The table below lists the minimum optical phonon frequency, density of states near the Fermi level and maximum zone-centre phonon frequency without LO shift of 7 crystals that contain tin, all calculated with SG4 in VASP 6.6.1.

```
crystal           min. optical phonon at Γ (cm⁻¹)  DOS within 0.2 eV of the Fermi level (states/eV per atom)  max. phonon at Γ, no LO shift (cm⁻¹)
AuSn (NiAs type)                             55.5                                                       0.32                                   166
CuAgAuSn (Pmmm)                              58.0                                                       0.30                                   169
CuAgPdSn (Pmmm)                              67.9                                                       0.37                                   189
CoCuAgSn (Pmmm)                              83.4                                                       0.64                                   221
PdSn (NiAs type)                            114.0                                                       0.46                                   223
NiSn (NiAs type)                            141.6                                                       0.52                                   264
RhSn (NiAs type)                            150.5                                                       0.38                                   211
```

CoCuAgSn has the highest density of states near the Fermi level in the table at 0.64 states/eV per atom, and CuAgAuSn the lowest at 0.30 states/eV per atom. Maximum zone-centre phonon frequency without LO shift and density of states near the Fermi level tend to move together here. The crystals with a higher maximum zone-centre phonon frequency without LO shift mostly show a higher density of states near the Fermi level. CuAgAuSn and AuSn go against this. CuAgAuSn has the higher maximum zone-centre phonon frequency without LO shift of the two (169 cm⁻¹ against 166 cm⁻¹), yet its density of states near the Fermi level is lower: 0.30 states/eV per atom against 0.32 states/eV per atom. CoCuAgSn and PdSn have nearly the same maximum zone-centre phonon frequency without LO shift (221 cm⁻¹ and 223 cm⁻¹) but clearly different values of density of states near the Fermi level: 0.64 states/eV per atom and 0.46 states/eV per atom.